The following 9 crystals of space group R-3c that contain oxygen are shown with minimum direct gaps. The calculations used LDA and were run in CP2K 2026.2. The mean atomic mass is fixed by the formula. It is not an output of the calculations.

```
crystal,mean atomic mass (u),minimum direct gap (eV)
MgCO3,16.86,5.7
CaCO3,20.02,5.1
ZnCO3,25.08,4.6
Y2O3,45.16,4.6
GaBO3,25.71,4.3
Sc2O3,27.58,4.3
CdGeO3,46.61,1.2
Cr2O3,30.40,1.2
NaBiO3,55.99,0.5
```

A larger minimum direct gap goes with a lower mean atomic mass in most cases here. This does not hold for Y2O3 and GaBO3. Y2O3 has the larger minimum direct gap of the two, 4.6 eV against 4.3 eV. Its mean atomic mass of 45.16 u is higher than the 25.71 u of GaBO3. The minimum direct gap ranges from 0.5 eV for NaBiO3 to 5.7 eV for MgCO3. Crystals that contain carbon, 3 of them, have a mean minimum direct gap of 5.1 eV. The remaining ones have a mean of 2.7 eV.